Survey of maximum zone-centre phonon frequency without LO shift and volume per atom in crystals of four elements

Using VASP with PBEsol, we computed the maximum zone-centre phonon frequency without LO shift and volume per atom for a set of 18 crystals of four elements, listed in the table that follows.

```
crystal              max. phonon at Γ, no LO shift (cm⁻¹)  volume per atom (Å³)
Mg4CdSe2S3 (R3m)                                   380.77                 24.38
CuCNO (R3m)                                       2363.37                 11.91
Ba2MnWO6 (Fm-3m)                                   755.24                 13.65
K2Hg2SbAs (P-6m2)                                  166.53                 31.84
CsNaH2O2 (Pm)                                     3729.79                 17.97
Na2PdBr3Cl (Amm2)                                  315.28                 26.44
Ga3In2SbAs4 (I-4m2)                                250.52                 25.97
Zn2Cd2Te3Se (C2)                                   202.70                 29.37
Bi2Sb2Te5Se (Cm)                                   160.61                 31.86
ZrHfTi2S8 (C222)                                   441.89                 20.90
InB2PN2 (I-4m2)                                    862.66                 10.66
Ga5SbAs2P2 (Cm)                                    354.42                 22.61
ZrSiGe2O8 (Cmmm)                                   840.55                  9.84
Cd2HgTe2Se (I-4m2)                                 166.64                 32.29
BaTi2PbO6 (P4/mmm)                                 685.83                 12.35
KLiTa2O6 (Cmmm)                                    915.20                 12.34
Sr6BiAsN2 (Fm-3m)                                  400.53                 26.82
YTiAl2O6 (I-42m)                                   806.76                  9.51
```

The highest maximum zone-centre phonon frequency without LO shift belongs to CsNaH2O2 and the lowest maximum zone-centre phonon frequency without LO shift to Bi2Sb2Te5Se, with 3729.79 cm⁻¹ and 160.61 cm⁻¹ respectively. The maximum zone-centre phonon frequency without LO shift and the volume per atom pull in opposite directions. A higher maximum zone-centre phonon frequency without LO shift usually means a smaller volume per atom. Not every crystal fits, though. CsNaH2O2 has a maximum zone-centre phonon frequency without LO shift of 3729.79 cm⁻¹ against 806.76 cm⁻¹ for YTiAl2O6, but its volume per atom, at 17.97 Å³, is larger than the 9.51 Å³ of YTiAl2O6. Splitting the table helps here: crystals that contain oxygen (7 of them) average 1442.39 cm⁻¹ in maximum zone-centre phonon frequency without LO shift, the remaining ones 336.60 cm⁻¹.